We calculated the work function and density of states near the Fermi level for 9 films that contain molybdenum, using LDA in VASP, and collected the results in the table that follows. Before any of this, the structures had been relaxed with a different method, PBEsol.

| crystal | crystal structure | film | work function (eV) | DOS within 0.2 eV of the Fermi level (states/eV per atom) |
|---|---|---|---|---|
| NbMo2(100) | Fmmm | 4.8 Å | 4.19 | 1.46 |
| ReMo2(100) | Fmmm | 6.2 Å | 4.34 | 0.62 |
| WMo2(001) | I4/mmm | 4.7 Å | 4.39 | 2.03 |
| RuMo(11-20) | WC type | 8.2 Å | 4.48 | 0.99 |
| TiMo2(010) | P2_1/m | 11.0 Å | 4.72 | 1.02 |
| Mo5P2C3(11-20) | – | 7 Å, P at the surface | 4.77 | 0.56 |
| MoP(11-20) | WC type | 8.0 Å | 4.77 | 0.94 |
| NbMo(010) | Cmmm | 13.6 Å | 4.77 | 0.80 |
| MoP2(100) | C2/m | 11.1 Å | 4.85 | 0.39 |

On the whole, the higher the density of states near the Fermi level, the smaller the work function, as a rule rather than without fail. The tendency does not hold for every pair. TiMo2(010) has the higher density of states near the Fermi level (1.02 states/eV per atom against 0.62 states/eV per atom for ReMo2(100)), yet its work function of 4.72 eV is larger than that of ReMo2(100), at 4.34 eV. The mean work function is 4.80 eV for the 3 crystals that contain phosphorus and 4.48 eV for all the rest. Of all the crystals here, the work function is largest for MoP2(100) (4.85 eV) and smallest for NbMo2(100) (4.19 eV).